The formation energy and mean nearest-neighbour distance shown here for 12 crystals that contain tin were obtained by calculation, with MACE-MPA-0 as the method and MACE as the program. The mean atomic mass in the table is taken from the formula rather than from the calculations. Calculations of this kind do not show whether all of these crystals can be made, and some of them exist only on paper.

\begin{tabular}{lrrrr}
\hline
crystal & structure & formation energy (eV/atom) & mean nearest-neighbour distance (Å) & mean atomic mass (u) \\
\hline
SiGe5Sn4 & R3m & 0.085 & 2.5749 & 86.6 \\
Ge3Sn2 & C2/m & 0.052 & 2.5564 & 91.1 \\
Ge7Sn & Cm & 0.023 & 2.4982 & 78.4 \\
Ge5Sn & P-62m & 0.016 & 2.5123 & 80.3 \\
NiAuSn6Bi2 & C2 & -0.059 & 2.7725 & 138.6 \\
SnSeS & Pc & -0.317 & 2.4768 & 76.6 \\
SnO2 & P6\_3/mmc & -1.357 & 1.9410 & 50.2 \\
ZrSn2Pb3O9 & Amm2 & -1.889 & 2.1237 & 72.9 \\
MgSnO3 & I4/mcm & -1.897 & 2.0896 & 38.2 \\
HfSi2Ge3Sn2O16 & Pmm2 & -2.190 & 1.8696 & 39.4 \\
SnSiO4 & Pc & -2.218 & 1.7454 & 35.1 \\
Y2MgSnO6 & P4/mmm & -2.581 & 2.0975 & 41.7 \\
\hline
\end{tabular}

- Of all the crystals listed, NiAuSn6Bi2 has the largest mean nearest-neighbour distance (2.7725 Å) and SnSiO4 the smallest (1.7454 Å).
- If we compare the mean atomic mass with the mean nearest-neighbour distance, we find that the two rise together for the most part.
- The tendency does not always hold. For Ge3Sn2 the mean atomic mass is 91.1 u, for SiGe5Sn4 it is 86.6 u. The mean nearest-neighbour distance of Ge3Sn2 is 2.5564 Å, which is smaller than the 2.5749 Å of SiGe5Sn4.